Volume per atom and formation energy computed for crystals of space group Pnma

For this table I ran SevenNet with SevenNet-l3i5 on 14 crystals of space group Pnma and took their volume per atom and formation energy from the output. I added the mean atomic mass for comparison, but it comes straight from the formula rather than from the calculations.

```json
[
  {"crystal": "InBiO3", "mean atomic mass (u)": 74.4, "volume per atom (Å³)": 14.197, "formation energy (eV/atom)": -1.37},
  {"crystal": "NiGe", "mean atomic mass (u)": 65.7, "volume per atom (Å³)": 13.588, "formation energy (eV/atom)": -0.32},
  {"crystal": "MoGe2", "mean atomic mass (u)": 80.4, "volume per atom (Å³)": 16.093, "formation energy (eV/atom)": -0.18},
  {"crystal": "LiTaGeO5", "mean atomic mass (u)": 42.6, "volume per atom (Å³)": 12.623, "formation energy (eV/atom)": -2.32},
  {"crystal": "TiO2", "mean atomic mass (u)": 26.6, "volume per atom (Å³)": 17.135, "formation energy (eV/atom)": -3.04},
  {"crystal": "TiCoSi", "mean atomic mass (u)": 45.0, "volume per atom (Å³)": 12.949, "formation energy (eV/atom)": -0.88},
  {"crystal": "MoAs", "mean atomic mass (u)": 85.4, "volume per atom (Å³)": 16.455, "formation energy (eV/atom)": -0.27},
  {"crystal": "HfPdSi", "mean atomic mass (u)": 104.3, "volume per atom (Å³)": 16.306, "formation energy (eV/atom)": -0.96},
  {"crystal": "FeCoP", "mean atomic mass (u)": 48.6, "volume per atom (Å³)": 10.815, "formation energy (eV/atom)": -0.58},
  {"crystal": "PtGe", "mean atomic mass (u)": 133.9, "volume per atom (Å³)": 16.942, "formation energy (eV/atom)": -0.49},
  {"crystal": "BaSO3", "mean atomic mass (u)": 43.5, "volume per atom (Å³)": 17.134, "formation energy (eV/atom)": -2.19},
  {"crystal": "PdGe", "mean atomic mass (u)": 89.5, "volume per atom (Å³)": 16.718, "formation energy (eV/atom)": -0.45},
  {"crystal": "CoReP", "mean atomic mass (u)": 92.0, "volume per atom (Å³)": 11.954, "formation energy (eV/atom)": -0.42},
  {"crystal": "HfSi", "mean atomic mass (u)": 103.3, "volume per atom (Å³)": 17.163, "formation energy (eV/atom)": -0.83}
]
```

The spread in volume per atom is set by HfSi, at 17.163 Å³, and FeCoP, at 10.815 Å³. There is no pattern I can make out linking mean atomic mass to volume per atom for these crystals. In NiGe 13.588 Å³, PdGe 16.718 Å³, PtGe 16.942 Å³, each step down the group gives a larger value of volume per atom. Split by whether they contain cobalt, the crystals give mean volumes per atom of 11.906 Å³ (those 3) and 15.850 Å³ (the rest).